Computed values: density of states near the Fermi level and distance to the site's neighbours of point defects in crystals that contain aluminium

The table covers 10 point defects in crystals that contain aluminium. Its columns give the density of states near the Fermi level and distance to the site's neighbours. Every value comes from a calculation with PBEsol in the unnamed plane-wave code.

\begin{tabular}{lrrrr}
\hline
crystal & crystal structure & defect & DOS within 0.4 eV of the Fermi level (states/eV per atom) & mean distance to neighbours (Å) \\
\hline
Ta4AlC3 & P6\_3/mmc & 25\% Hg & 0.28 & 3.0593 \\
TiAl3 & I4/mmm & 4.17\% In & 0.39 & 2.8625 \\
ZrAl3 & I4/mmm & 12.5\% W & 0.30 & 2.8377 \\
Al & I4/mmm & 1.56\% Ir & 0.38 & 2.7622 \\
AlPt3 & Cu3Au type & Ge-doped, cell of 32 atoms & 0.55 & 2.7613 \\
Al3Ni & Cmmm & 25\% Pd & 0.39 & 2.7545 \\
AlPd & CsCl type & Cd-doped, cell of 32 atoms & 0.33 & 2.7522 \\
Al4CuPt3 & R3 & 25\% Sn & 0.29 & 2.7463 \\
AlAs & rock salt & Si-doped, cell of 32 atoms & 0.37 & 2.5818 \\
Al2Co3GeO8 & Imm2 & Fe-doped, cell of 28 atoms & 0.43 & 2.0509 \\
\hline
\end{tabular}

For Ge-doped AlPt3, the density of states near the Fermi level is 0.55 states/eV per atom. No other crystal here reaches that. At the other end stands Ta4AlC3 with 25% Hg, with 0.28 states/eV per atom. No clear trend links the density of states near the Fermi level to the distance to the site's neighbours in these crystals. Ge-doped AlPt3 and Cd-doped AlPd have nearly the same distance to the site's neighbours, 2.7613 Å and 2.7522 Å. Their density of states near the Fermi level differs clearly, 0.55 states/eV per atom against 0.33 states/eV per atom.